Results for crystals that contain yttrium: band gap and mean nearest-neighbour distance

The values in this table were calculated, not taken from elsewhere: band gap and mean nearest-neighbour distance for 12 crystals that contain yttrium, from PBE runs in Quantum ESPRESSO. The mean atomic mass was derived from the formula rather than from the runs.

```
crystal	structure	band gap (eV)	mean atomic mass (u)	mean nearest-neighbour distance (Å)
CsCaYTe3	Cmcm	1.460	107	3.158
RbCaYTe3	Cmcm	1.388	100	3.128
YZr2Ti	P3m1	0.000	80	3.081
LiY3Hg2Pd2	R-3m	0.000	111	2.872
Y3Pd4	R-3	0.000	99	2.872
Y2TeS2	I4_1md	1.855	74	2.689
Y4PClO4	C2/m	0.744	49	2.357
YInO3	R3c	2.553	50	2.172
YScO3	cubic perovskite	2.391	36	2.172
YAgO2	P6_3/mmc	2.486	57	2.131
BaYFeCuO5	P4mm	0.000	47	2.083
YAl10InN12	P-1	3.536	27	2.008
```

Crystals with a higher mean atomic mass mostly had a larger mean nearest-neighbour distance as well. LiY3Hg2Pd2 and RbCaYTe3 did not fit this. The mean atomic mass of LiY3Hg2Pd2 was higher (111 u against 100 u), but its mean nearest-neighbour distance was smaller, 2.872 Å against 3.128 Å.

I found a further exception in YAgO2 compared with Y4PClO4. The mean atomic mass of YAgO2 was higher (57 u vs. 49 u), but the mean nearest-neighbour distance of YAgO2 was smaller (2.131 Å vs. 2.357 Å). In terms of mean nearest-neighbour distance, CsCaYTe3 was at the top with 3.158 Å and YAl10InN12 at the bottom with 2.008 Å.